**Energy above the bulk, mean nearest-neighbour distance, ionisation energy and electron affinity of sheets that contain indium**

This memo reports energy above the bulk, mean nearest-neighbour distance, ionisation energy and electron affinity for 7 sheets that contain indium. All values come from HSE06+D3 calculations in VASP.

| crystal | form | energy above the bulk (J/m²) | mean nearest-neighbour distance (Å) | ionisation energy (eV) | electron affinity (eV) |
|---|---|---|---|---|---|
| InBr3 | 2 layers | 0.132 | 2.6891 | 8.14 | 4.072 |
| AlIn2Se3 | single layer | 0.181 | 2.4924 | 6.48 | 3.688 |
| In2TeSe | 2 layers | 0.187 | 2.7386 | 5.95 | 4.398 |
| InS | 2 layers | 0.198 | 2.5178 | 6.62 | 4.389 |
| InSiTe3 | single layer | 0.204 | 2.5622 | 5.68 | 4.192 |
| InSbS | single layer | 0.212 | 2.6154 | 5.79 | 3.222 |
| InGeTe3 | 2 layers | 0.218 | 2.6248 | 5.68 | 4.216 |

The energy above the bulk ranges from 0.132 J/m² for InBr3 up to 0.218 J/m² for InGeTe3. In general, where the ionisation energy is higher, the energy above the bulk is lower. InS and AlIn2Se3 go the other way. InS has the higher ionisation energy, 6.62 eV against 6.48 eV, and still its energy above the bulk is higher, 0.198 J/m² against 0.181 J/m².